### Defect formation energy and maximum shift of a host atom across point defects in crystals that contain silicon

Here we have 16 point defects in crystals that contain silicon, and for each one the defect formation energy and maximum shift of a host atom were calculated with MACE-MPA-0+D3(BJ), using MACE 0.3.16.

<table>
<tr><th>crystal</th><th>crystal structure</th><th>defect</th><th>defect formation energy (eV)</th><th>max. shift of a host atom (Å)</th></tr>
<tr><td>SiGeO4</td><td>C222_1</td><td>Si-on-Ge antisite, cell of 24 atoms</td><td>-3.57</td><td>0.1</td></tr>
<tr><td>BaTiSi3O9</td><td>P-6c2</td><td>Ba interstitial, cell of 29 atoms</td><td>-1.19</td><td>0.1</td></tr>
<tr><td>Si4SnC5</td><td>R3m</td><td>C vacancy (site 5 of 5), cell of 29 atoms</td><td>-0.66</td><td>0.2</td></tr>
<tr><td>Zn2SiO4</td><td>I-42d</td><td>Li interstitial, cell of 29 atoms</td><td>-0.31</td><td>0.3</td></tr>
<tr><td>Sc2Si2O7</td><td>C2/m</td><td>Sc-on-Si antisite, cell of 33 atoms</td><td>1.76</td><td>0.4</td></tr>
<tr><td>Zn4Si3GeN8</td><td>P1</td><td>N vacancy (site 2 of 8), cell of 31 atoms</td><td>3.39</td><td>0.3</td></tr>
<tr><td>ZnSiO3</td><td>R32</td><td>Zn vacancy, cell of 39 atoms</td><td>3.73</td><td>0.3</td></tr>
<tr><td>Sr4SiIBr3</td><td>P-43m</td><td>Br vacancy, cell of 35 atoms</td><td>3.87</td><td>0.5</td></tr>
<tr><td>SiC</td><td>R3m</td><td>Si-on-C antisite, +2% biaxial strain in the (111) plane, cell of 54 atoms</td><td>4.03</td><td>0.3</td></tr>
<tr><td>YScSi2O7</td><td>C2</td><td>Si interstitial, cell of 34 atoms</td><td>4.80</td><td>1.3</td></tr>
<tr><td>Hf2SiGeO8</td><td>I-4</td><td>Si-on-Hf antisite (site 1 of 2), cell of 24 atoms</td><td>5.85</td><td>0.3</td></tr>
<tr><td>HfSi2SnO8</td><td>I-4m2</td><td>Sn-on-Si antisite (site 2 of 2), cell of 36 atoms</td><td>5.87</td><td>0.3</td></tr>
<tr><td>HfSiO4</td><td>Cmmm</td><td>O vacancy (next to 1 Hf and 2 Si), cell of 23 atoms</td><td>6.00</td><td>0.3</td></tr>
<tr><td>Si3SnO8</td><td>Cmmm</td><td>O vacancy (next to 3 Si), cell of 23 atoms</td><td>6.90</td><td>0.2</td></tr>
<tr><td>Si5GeN8</td><td>Pm</td><td>Si vacancy (site 5 of 5), cell of 27 atoms</td><td>11.90</td><td>0.2</td></tr>
<tr><td>SiO2</td><td>rutile</td><td>Si vacancy, cell of 23 atoms</td><td>14.03</td><td>0.1</td></tr>
</table>

Of all the crystals here, the defect formation energy is highest for the Si vacancy in SiO2 (14.03 eV) and lowest for the Si-on-Ge antisite in SiGeO4 (-3.57 eV). Sorting by defect formation energy leaves the maximum shifts of a host atom scattered, so for this set there is no clear link between them.

All the defects are neutral, with energies taken for atoms exchanged with the pure elements.